Computed density, formation energy and mean nearest-neighbour distance for crystals that contain titanium

The table lists the density, formation energy and mean nearest-neighbour distance of 17 crystals that contain titanium, calculated with r2SCAN in VASP 6.6.1.

\begin{tabular}{lrrr}
\hline
crystal & density (g/cm³) & formation energy (eV/atom) & mean nearest-neighbour distance (Å) \\
\hline
TiCd (R-3m) & 7.07 & 0.10 & 2.94 \\
TiSe (CsCl type) & 6.42 & -0.95 & 2.77 \\
ZrTiW12 (Cmmm) & 17.05 & 0.03 & 2.73 \\
ZrHfTi2Si4Ge4 (C222) & 6.63 & -0.44 & 2.63 \\
TiPdGe (P4/nmm) & 7.88 & -0.44 & 2.59 \\
Ti2TaVSi4Ge4 (C222) & 6.92 & -0.35 & 2.55 \\
Zr6HfTiN8 (P2/m) & 7.85 & -1.97 & 2.25 \\
TiTaN2 (Imm2) & 10.34 & -1.47 & 2.17 \\
CsLaTi2O6 (P4/mmm) & 6.09 & -3.25 & 2.14 \\
BaSr2Ti3O9 (P4/mmm) & 5.42 & -3.48 & 2.12 \\
Ti5NbC2N2 (C2) & 5.42 & -1.20 & 2.10 \\
CdTiO3 (cubic perovskite) & 6.06 & -2.38 & 2.08 \\
TiVN2 (R-3m) & 5.80 & -1.59 & 2.08 \\
HfTiPb2O6 (R3m) & 9.22 & -2.71 & 2.06 \\
BaTi2PbO6 (I4mm) & 6.86 & -3.00 & 2.04 \\
ZrTiO4 (Pmmm) & 4.79 & -3.49 & 2.01 \\
Ti2TaNbO8 (Pmmm) & 6.14 & -3.12 & 2.00 \\
\hline
\end{tabular}

As a tendency, the mean nearest-neighbour distance increases with the formation energy. HfTiPb2O6 and BaSr2Ti3O9 are one exception to this tendency: HfTiPb2O6 has the higher formation energy (-2.71 eV/atom against -3.48 eV/atom), yet its mean nearest-neighbour distance is smaller (2.06 Å against 2.12 Å).